We calculated the longitudinal speed of sound, transverse speed of sound and mean nearest-neighbour distance for 7 crystals that contain silicon and collected the results in the table below. The method was SevenNet-l3i5, and the program was SevenNet.

| crystal | structure | longitudinal speed of sound (km/s) | transverse speed of sound (km/s) | mean nearest-neighbour distance (Å) |
|---|---|---|---|---|
| Si2CSO | Cc | 6.864 | 4.216 | 1.80 |
| Ni3RuSi3Ge | Pm | 5.970 | 2.729 | 2.34 |
| FeSiGe | I4/mmm | 5.596 | 2.975 | 2.36 |
| HfCoSi2 | Pmma | 5.361 | 2.782 | 2.43 |
| CoPd2PtSi4 | Pm | 5.129 | 2.219 | 2.37 |
| Na4SiGeS4O2 | Cm | 4.528 | 2.435 | 2.15 |
| Cd2Si2Sb3As | C2 | 3.487 | 1.657 | 2.56 |

Of all the crystals, Si2CSO had the highest longitudinal speed of sound (6.864 km/s), while Cd2Si2Sb3As had the lowest (3.487 km/s). When we sorted the crystals by longitudinal speed of sound, the transverse speed of sound mostly rose along with it: where the longitudinal speed of sound was higher, the transverse speed of sound was usually higher too. Not all crystals followed this. Compared with FeSiGe, Ni3RuSi3Ge had a higher longitudinal speed of sound, 5.970 km/s against 5.596 km/s, and still a lower transverse speed of sound, 2.729 km/s against 2.975 km/s.